## Change in volume per atom and distance to the site's neighbours computed for point defects in crystals that contain indium

The table lists change in volume per atom and distance to the site's neighbours for 17 point defects in crystals that contain indium, calculated with SCAN in VASP.

```
crystal	crystal structure	defect	change in volume (%)	mean distance to neighbours (Å)
LiInO	P4/mmm	25% Mg, −1.5% biaxial strain in the (001) plane	4.8	2.0325
In7As2P5	R3m	20% Sn	4.2	2.8216
GaIn3N4	P3m1	Pb-doped, cell of 32 atoms	3.3	2.2884
InSb	I-4m2	25% Sn, +1% biaxial strain in the (001) plane	2.6	2.9008
Al5InP6	C222	Te-doped, cell of 24 atoms	2.5	2.7071
AlInAsP	P3m1	Pb-doped, cell of 36 atoms	2.3	2.7511
InGaZnO4	R3m	25% N	1.8	2.1740
InN	wurtzite	25% Cd	1.3	2.2171
Ga2InAs2P	P3m1	25% S	1.1	2.5715
In3SbAs2	I-4m2	Te-doped, cell of 30 atoms	1.1	2.9042
AlIn2SbAs2	P3m1	Hg-doped, cell of 24 atoms	0.9	2.7059
In5AsP4	R3m	S-doped, cell of 40 atoms	0.9	2.6539
InAs	zinc blende	25% Ge	0.2	2.6082
In2Ag9Sn	P-3m1	25% Hg	0.1	2.9569
Zn2In2CdO6	R3m	25% Ga	-0.4	1.9592
AlIn3As4	R3m	25% Si	-0.4	2.5747
In2CdO4	spinel	Ga-doped, cell of 28 atoms	-1.7	1.9412
```

No clear relation between change in volume per atom and distance to the site's neighbours appears in this table.